For 12 crystals of three elements, mean nearest-neighbour distance and formation energy were calculated with LDA in GPAW 26.7.0. The table sums up what came out.

| crystal | structure | mean nearest-neighbour distance (Å) | formation energy (eV/atom) |
|---|---|---|---|
| ZrTiO4 | I-4m2 | 1.96 | -3.58 |
| YVO4 | I4_1/amd | 1.78 | -3.38 |
| Hf3Ge3N8 | P-6 | 1.89 | -0.94 |
| ZrTiSi4 | C2/m | 2.49 | -0.69 |
| Be6Te5Se | Cm | 2.32 | -0.43 |
| ZrReB4 | P-6m2 | 1.94 | -0.41 |
| WTeSe | R3m | 2.57 | -0.34 |
| Ga5In3As8 | Amm2 | 2.47 | -0.26 |
| Mo6Si2Ge | P-62m | 2.54 | -0.20 |
| Ga3Sb2As | I-4m2 | 2.54 | -0.17 |
| AlIn3Sb4 | P-43m | 2.70 | -0.11 |
| AlCuIr | half-Heusler | 2.42 | 0.05 |

The largest mean nearest-neighbour distance in the table belongs to AlIn3Sb4, at 2.70 Å, and the smallest to YVO4, at 1.78 Å. In most cases a higher formation energy goes along with a larger mean nearest-neighbour distance. AlCuIr goes against this: its formation energy is higher than that of WTeSe (0.05 eV/atom against -0.34 eV/atom), yet its mean nearest-neighbour distance is smaller (2.42 Å against 2.57 Å).